## Point defects in crystals that contain chlorine compared by maximum atomic spin moment and gap between filled and empty levels

The table lists maximum atomic spin moment and gap between filled and empty levels for 12 point defects in crystals that contain chlorine. All values were calculated with HSE06@PBE in GPAW. All crystal structures had been relaxed with PBE before these calculations.

| crystal | crystal structure | defect | max. spin moment of an atom (μB) | gap between filled and empty levels (eV) |
|---|---|---|---|---|
| K5Br2Cl3 | C2/m | 11.1% S | 0.440 | 1.960 |
| Rb2CaSnCl6 | R3 | Sr-doped, cell of 30 atoms | 0.259 | 1.929 |
| RbClO3 | R3m | 25% Sr | 0.079 | 0.581 |
| CsRbCl2O6 | R3m | Cl vacancy (site 1 of 2), cell of 29 atoms | 0.263 | 3.298 |
| KAs4ClO6 | P6/mmm | Ge-doped, cell of 36 atoms | 0.200 | 1.635 |
| KLaCl4 | R-3m | Cl vacancy (10-fold site), cell of 23 atoms | 0.104 | 1.415 |
| CaClF | Pmmn | 25% Se, +1.2% biaxial strain in the (100) plane | 0.346 | 1.171 |
| LiCl | wurtzite | Se-doped, cell of 36 atoms | 0.347 | 1.767 |
| BaCl2 | Pnma | Cl vacancy (12-fold site), cell of 23 atoms | 0.022 | 1.022 |
| YClO | P4/nmm | Cl vacancy, cell of 23 atoms | 0.040 | 0.830 |
| MgCdPCl | I2_12_12_1 | Cl interstitial, cell of 33 atoms | 0.128 | 0.914 |
| Mg2PCl | P3m1 | Cl vacancy, cell of 35 atoms | 0.050 | 0.696 |

The gap between filled and empty levels of the Cl vacancy in CsRbCl2O6 is the largest here, at 3.298 eV. That of RbClO3 with 25% Sr is the smallest, at 0.581 eV. Where the gap between filled and empty levels is larger, the maximum atomic spin moment is mostly larger too. The Cl vacancy in BaCl2 breaks the tendency. With 1.022 eV, its gap between filled and empty levels is larger than the 0.581 eV of RbClO3 with 25% Sr. Its maximum atomic spin moment of 0.022 μB is smaller than the 0.079 μB of RbClO3 with 25% Sr. Sr-doped Rb2CaSnCl6 and CaClF with 25% Se are another exception. Sr-doped Rb2CaSnCl6 has the larger gap between filled and empty levels, 1.929 eV against 1.171 eV. Yet its maximum atomic spin moment is smaller, 0.259 μB against 0.346 μB. The mean gap between filled and empty levels is 1.936 eV for the 3 crystals that contain rubidium, and 1.268 eV for the rest.